### Change in volume per atom, density of states near the Fermi level and distance to the site's neighbours of point defects in crystals that contain tin

We calculated change in volume per atom, density of states near the Fermi level and distance to the site's neighbours for 8 point defects in crystals that contain tin with PBEsol, running the unnamed code. The values follow.

| crystal | crystal structure | defect | change in volume (%) | DOS within 0.4 eV of the Fermi level (states/eV per atom) | mean distance to neighbours (Å) |
|---|---|---|---|---|---|
| ScAgSn | P-62m | 16.7% Pb | 4.46 | 0.558 | 3.193 |
| Au5Sn | R32 | 20% Ga | 2.67 | 0.303 | 3.036 |
| Cu5AgSn2 | Amm2 | 5% Au | 1.55 | 0.261 | 2.807 |
| GeSn | P3m1 | 6.25% Bi | 1.21 | 0.193 | 2.823 |
| Ti5Sn3 | P6_3/mcm | Hf-doped, cell of 32 atoms | 0.62 | 0.905 | 3.209 |
| MnPtSn | half-Heusler | 25% Ir | -0.43 | 0.656 | 2.621 |
| AuSn | NiAs type | Be-doped, cell of 32 atoms | -1.01 | 0.342 | 2.725 |
| Sn | diamond | 6.25% Fe | -4.11 | 0.496 | 2.562 |

Broadly, distance to the site's neighbours rises with change in volume per atom. Au5Sn with 20% Ga and Hf-doped Ti5Sn3 go against this tendency. The change in volume per atom of Au5Sn with 20% Ga is 2.67 % and that of Hf-doped Ti5Sn3 is 0.62 %, but the distance to the site's neighbours of Au5Sn with 20% Ga, 3.036 Å, is smaller than that of Hf-doped Ti5Sn3, 3.209 Å.